The table lists density, volume per atom and formation energy for 14 crystals that contain tellurium, calculated with LDA in SIESTA. The mean atomic mass is not a result of the calculations, but follows directly from the chemical formula.

```
crystal	structure	density (g/cm³)	volume per atom (Å³)	mean atomic mass (u)	formation energy (eV/atom)
WMoTe4	Pmmn	8.956	24.418	131.7	-0.1096
VPt2Te2Se4	C2/m	8.635	21.627	112.5	-0.3325
GeBi4Te7	P-3m1	7.903	31.547	150.1	-0.2060
PtSn3Te8	C2/m	7.644	28.460	131.0	-0.1867
BiSbTe3	Immm	7.506	31.571	142.7	-0.0506
GaGe2BiTe5	P3m1	7.051	27.787	118.0	-0.1447
HgCdTe2	I-42d	7.045	33.484	142.1	-0.2007
Nb2Mo2TeSe6S	P3m1	6.857	20.405	84.3	-0.7961
GaTe	NiAs type	6.631	24.707	98.7	-0.2148
InSbTeSe2	Cm	6.521	26.593	104.4	-0.3246
SbAsTe2S	C2/m	6.104	26.331	96.8	-0.1433
Mg2ZnTeSe2	Immm	5.236	21.118	66.6	-0.8505
NaAlTe2	I-42d	4.022	31.497	76.3	-0.6681
Mg2Al2Te2S3	P-3m1	3.595	23.298	50.4	-1.0917
```

Among these crystals, HgCdTe2 has the largest volume per atom, 33.484 Å³, and Nb2Mo2TeSe6S has the smallest, 20.405 Å³. As a rule, though not without exceptions, the volume per atom is larger for crystals whose mean atomic mass is higher. The comparison of WMoTe4 with NaAlTe2 runs against the tendency: the mean atomic mass of WMoTe4 is higher (131.7 u against 76.3 u), whereas its volume per atom is smaller (24.418 Å³ against 31.497 Å³). The mean volume per atom is 22.436 Å³ for the 4 crystals that contain selenium and 28.310 Å³ for all other entries.